Listed below are 12 films that contain oxygen with their electron affinity, minimum direct gap and ionisation energy. All values were computed with PBEsol+D3(BJ) using GPAW. Crystal structures were relaxed beforehand with PBEsol.

```json
[
  {"crystal": "Bi2TeO2(101)", "crystal structure": "I4/mmm", "film": "3.8 Å", "electron affinity (eV)": 3.54, "minimum direct gap (eV)": 1.3, "ionisation energy (eV)": 4.488},
  {"crystal": "GaInO3(10-10)", "crystal structure": "P6_3/mmc", "film": "5.8 Å", "electron affinity (eV)": 5.11, "minimum direct gap (eV)": 1.3, "ionisation energy (eV)": 6.423},
  {"crystal": "ZnSiO3(100)", "crystal structure": "C2/m", "film": "17.6 Å", "electron affinity (eV)": 4.83, "minimum direct gap (eV)": 1.5, "ionisation energy (eV)": 6.317},
  {"crystal": "In2O3(0001)", "crystal structure": "R-3c", "film": "7.3 Å", "electron affinity (eV)": 5.15, "minimum direct gap (eV)": 1.6, "ionisation energy (eV)": 6.763},
  {"crystal": "GaCuSO(11-20)", "crystal structure": "P3m1", "film": "3.5 Å", "electron affinity (eV)": 3.70, "minimum direct gap (eV)": 1.8, "ionisation energy (eV)": 5.216},
  {"crystal": "MgZn3O4(11-20)", "crystal structure": "P3m1", "film": "4.9 Å", "electron affinity (eV)": 4.02, "minimum direct gap (eV)": 1.9, "ionisation energy (eV)": 5.912},
  {"crystal": "SnSiO4(100)", "crystal structure": "P-42_1m", "film": "6.7 Å", "electron affinity (eV)": 5.78, "minimum direct gap (eV)": 1.9, "ionisation energy (eV)": 7.716},
  {"crystal": "Cd2As2O7(110)", "crystal structure": "C2/m", "film": "16.4 Å", "electron affinity (eV)": 5.32, "minimum direct gap (eV)": 2.0, "ionisation energy (eV)": 7.106},
  {"crystal": "AlGaO3(11-20)", "crystal structure": "R3c", "film": "7.3 Å", "electron affinity (eV)": 4.81, "minimum direct gap (eV)": 2.3, "ionisation energy (eV)": 7.090},
  {"crystal": "GeTe2O6(010)", "crystal structure": "P2_1/c", "film": "6.9 Å", "electron affinity (eV)": 3.89, "minimum direct gap (eV)": 2.7, "ionisation energy (eV)": 6.528},
  {"crystal": "GeO2(100)", "crystal structure": "P4_12_12", "film": "10.0 Å", "electron affinity (eV)": 5.05, "minimum direct gap (eV)": 3.2, "ionisation energy (eV)": 8.279},
  {"crystal": "SiO2(010)", "crystal structure": "Cc", "film": "4.4 Å", "electron affinity (eV)": 2.16, "minimum direct gap (eV)": 5.9, "ionisation energy (eV)": 8.039}
]
```

Crystals with a larger minimum direct gap tend to have a higher ionisation energy. The trend does not hold for GeTe2O6(010) relative to SnSiO4(100): minimum direct gap 2.7 eV against 1.9 eV, ionisation energy 6.528 eV against 7.716 eV. The crystal with the larger minimum direct gap thus has the lower ionisation energy.